# The density of states near the Fermi level and change in volume per atom of point defects in crystals that contain phosphorus from calculations

This table gives calculated density of states near the Fermi level and change in volume per atom for 10 point defects in crystals that contain phosphorus. All values come from PBEsol calculations that we run in VASP.

| crystal | crystal structure | defect | DOS within 0.4 eV of the Fermi level (states/eV per atom) | change in volume (%) |
|---|---|---|---|---|
| B4PN3 | Cm | Si-doped, cell of 40 atoms | 0.082 | 5.4 |
| MnNiP | P-62m | 16.7% Se | 0.689 | 2.5 |
| In2SbP | R-3m | 25% Sn | 0.432 | 0.1 |
| MoP | P6_3/mmc | 6.25% S | 0.422 | 0.0 |
| TaWMo2P4 | Amm2 | 12.5% S | 0.459 | -0.1 |
| TiCu4As2P2 | P4/mmm | S-doped, cell of 36 atoms | 0.537 | -0.1 |
| TaNb3As2P2 | Pmm2 | 12.5% S | 0.263 | -0.2 |
| CrP | Pnma | Mn-doped, cell of 32 atoms | 0.883 | -0.3 |
| Y2PCl3 | P4/mmm | S-doped, cell of 24 atoms | 0.131 | -0.6 |
| Ba2Cu2SbP | P-6m2 | Ge-doped, cell of 24 atoms | 0.269 | -1.4 |

In this table, the density of states near the Fermi level and the change in volume per atom show no clear relation.